For 11 crystals that contain carbon, the shear modulus and formation energy were calculated with PET-MAD-S 1.6, using UPET 0.3.1, and are summarised in the table.

| crystal | structure | shear modulus (GPa) | formation energy (eV/atom) |
|---|---|---|---|
| WMoC | P3m1 | 124.88 | -0.05 |
| TaNbCN | Cm | 159.91 | -0.92 |
| Nb6CN2 | P312 | 82.26 | -0.91 |
| HfWCN | Pmn2_1 | 199.11 | -0.75 |
| NbSiC2 | R3m | 96.51 | -0.02 |
| WMo2C3 | R32 | 177.22 | -0.19 |
| HfTi3As3C | R3m | 77.82 | -0.91 |
| Si4GeSnPbC5 | Pm | 94.14 | 0.37 |
| NbVCN | P-6m2 | 77.92 | -0.81 |
| Si4GePb2C5 | Pm | 83.27 | 0.50 |
| Hf2Ta3C5 | C2/m | 148.89 | -0.91 |

The shear modulus is highest for HfWCN, with 199.11 GPa, and lowest for HfTi3As3C, with 77.82 GPa. No clear relation between the formation energy and the shear modulus is found in this table.